**Crystals of three elements: calculated longitudinal speed of sound, bulk modulus, shear modulus and mean nearest-neighbour distance**

Calculations with rigid-ion Morse in LAMMPS 22 Jul 2025 provided the longitudinal speed of sound, bulk modulus, shear modulus and mean nearest-neighbour distance of 11 crystals of three elements, which are listed in the table below.

\begin{tabular}{lrrrrr}
\hline
crystal & structure & longitudinal speed of sound (km/s) & bulk modulus (GPa) & shear modulus (GPa) & mean nearest-neighbour distance (Å) \\
\hline
SiGeO4 & I-4m2 & 9.1 & 252 & 106.8 & 1.815 \\
TiSiO4 & P-3m1 & 8.9 & 107 & 35.3 & 1.675 \\
CrFeO3 & R3c & 8.5 & 233 & 114.3 & 1.922 \\
Li8GeO6 & R-3 & 8.1 & 143 & 41.3 & 1.949 \\
Mn2SiO4 & spinel & 7.5 & 151 & 80.7 & 1.795 \\
TiSnO4 & I-4m2 & 7.3 & 178 & 75.0 & 1.973 \\
SiSn3O8 & P2 & 7.3 & 215 & 99.3 & 1.909 \\
CaSnO3 & R-3 & 6.6 & 137 & 64.4 & 2.084 \\
Sr2SiO4 & I4/mmm & 6.3 & 132 & 54.2 & 2.059 \\
BaZr2O5 & C2/m & 6.3 & 129 & 66.5 & 2.146 \\
MgZn5O6 & Cm & 6.1 & 145 & 37.5 & 1.962 \\
\hline
\end{tabular}

In general, a higher shear modulus goes with a higher bulk modulus, although the trend is not strict. The trend does not hold for BaZr2O5 and MgZn5O6. Although the shear modulus of BaZr2O5 is higher, at 66.5 GPa compared with 37.5 GPa, its bulk modulus is lower: 129 GPa against 145 GPa.